**On the mean nearest-neighbour distance and density of crystals of three elements**

The table below lists the mean nearest-neighbour distance and density of 15 crystals of three elements, as they were calculated with MACE-MPA-0 in MACE. The column with the mean atomic mass did not come from the calculations but from the formulas.

| crystal | structure | mean nearest-neighbour distance (Å) | mean atomic mass (u) | density (g/cm³) |
|---|---|---|---|---|
| Mg2PN3 | Cmc2_1 | 1.79 | 20.3 | 3.05 |
| NaGaO2 | P4/mmm | 2.07 | 31.2 | 5.02 |
| Li8Te3O | Pm-3m | 2.43 | 37.9 | 3.30 |
| GaCuO2 | R3m | 1.92 | 41.3 | 5.44 |
| Cr6AlGa | Pm-3 | 2.36 | 51.1 | 6.91 |
| GaNi3N | Pm-3m | 2.05 | 52.0 | 7.91 |
| LuGaO3 | cubic perovskite | 2.06 | 58.5 | 8.86 |
| Lu2MgO4 | I4/mmm | 1.99 | 62.6 | 9.01 |
| SnSeS | Cc | 2.47 | 76.6 | 4.07 |
| WBi2O6 | Cmce | 2.08 | 77.5 | 9.05 |
| Ca2SnSb | Amm2 | 3.13 | 80.2 | 4.43 |
| AlGa3Sb4 | Cm | 2.68 | 90.4 | 5.03 |
| Ni3Ag3Sb2 | P4mm | 2.70 | 92.9 | 9.34 |
| HfCoBi | half-Heusler | 2.68 | 148.8 | 12.44 |
| TaPt4Ge | P-6m2 | 2.62 | 172.3 | 17.70 |

Of all the crystals listed, TaPt4Ge had the highest density and Mg2PN3 the lowest. Where the density was higher, the mean atomic mass was mostly higher too. One exception was GaNi3N: its density was higher than that of Ca2SnSb (7.91 g/cm³ against 4.43 g/cm³), yet its mean atomic mass, 52.0 u, was lower than the 80.2 u of Ca2SnSb. Ca2SnSb turned out less dense than GaNi3N despite its heavier atoms, because they took up more room. The volumes per atom were 30.03 Å³ and 10.91 Å³, and since density is mass over volume per atom, this accounted for the result. A further exception was GaCuO2. Its density (5.44 g/cm³) was higher than that of SnSeS (4.07 g/cm³), yet its mean atomic mass (41.3 u) was lower than the 76.6 u found for SnSeS. The lower density of SnSeS came from the space its atoms occupied. Its volume per atom of 31.27 Å³ exceeded the 12.60 Å³ of GaCuO2 by enough to outweigh the heavier atoms of SnSeS, as density is the mean atomic mass divided by that volume.